Using VASP 6.6.1 with PBE0, the gap between filled and empty levels and maximum atomic spin moment were calculated for 7 point defects in crystals that contain magnesium, and the results are collected in the table below. A separate method, r2SCAN, was used to relax the crystal structures before these calculations were made.

| crystal | crystal structure | defect | gap between filled and empty levels (eV) | max. spin moment of an atom (μB) |
|---|---|---|---|---|
| MgO | rock salt | Ni-doped, cell of 54 atoms | 6.336 | 1.7 |
| MgNiO2 | R-3m | O interstitial, cell of 29 atoms | 5.315 | 1.7 |
| KMgF3 | cubic perovskite | 25% Cu | 0.000 | 0.8 |
| MgSiN2 | I-42d | Si vacancy, cell of 31 atoms | 2.534 | 0.6 |
| Mg5ZnO6 | C2/m | N-doped, cell of 24 atoms | 0.000 | 0.5 |
| Mg4CdSe5 | R3m | Mg vacancy (site 3 of 4), cell of 29 atoms | 0.627 | 0.3 |
| MgScGaO4 | R3m | Li-doped, cell of 28 atoms | 0.000 | 0.2 |

The maximum atomic spin moment and the gap between filled and empty levels seem to follow each other: in most cases, a crystal with a larger maximum atomic spin moment also has a larger gap between filled and empty levels. An exception is KMgF3 with 25% Cu: its maximum atomic spin moment is larger than that of the Mg vacancy in Mg4CdSe5 (0.8 μB against 0.3 μB), yet its gap between filled and empty levels is smaller (0.000 eV against 0.627 eV).